We worked through 18 films that contain molybdenum in GPAW 26.7.0, computing the work function and density of states near the Fermi level of each with r2SCAN, and the results went into the table below. Before any of this, the crystal structures had been relaxed with PBEsol.

```
crystal         crystal structure                     film  work function (eV)  DOS within 0.2 eV of the Fermi level (states/eV per atom)
W2Mo5(001)                   C2/m                    5.2 Å                3.85                                                      1.088
TiMo(010)                       –   9 Å, Ti at the surface                4.72                                                      1.063
Ta2Co9Mo(0001)               R-3m                   12.3 Å                5.04                                                      1.061
Ta3Co2Mo(110)                Fmm2                    8.5 Å                4.38                                                      0.989
Ta2W4Mo3(001)                   –  14 Å, Ta at the surface                4.13                                                      0.824
MoP(11-20)                WC type                    9.6 Å                4.59                                                      0.810
AlMoGe(001)                     –   8 Å, Al at the surface                3.37                                                      0.716
In2WMoAs2(100)               C2/m                    9.3 Å                4.24                                                      0.695
WMo2(001)                       –  13 Å, Mo at the surface                4.57                                                      0.687
MoSi(001)                   P2_13                    7.3 Å                4.18                                                      0.683
WMoGe2(10-10)                   –   8 Å, Ge at the surface                4.46                                                      0.658
TaMoC2(100)                  Imm2                    4.4 Å                4.10                                                      0.635
HfMoSi(100)                  Pnma                   10.4 Å                3.31                                                      0.585
W2MoSi5Ge(010)                 Cm                    9.1 Å                4.31                                                      0.482
MoC(11-20)                WC type                    8.7 Å                4.28                                                      0.413
Co2MoB4(001)                    –  12 Å, Co at the surface                5.08                                                      0.344
CoNiMoB4(001)                   –  12 Å, Ni at the surface                5.02                                                      0.246
MoSi2(001)                 I4/mmm                   15.6 Å                4.58                                                      0.188
```

Put side by side, density of states near the Fermi level and work function showed no clear relation for these crystals.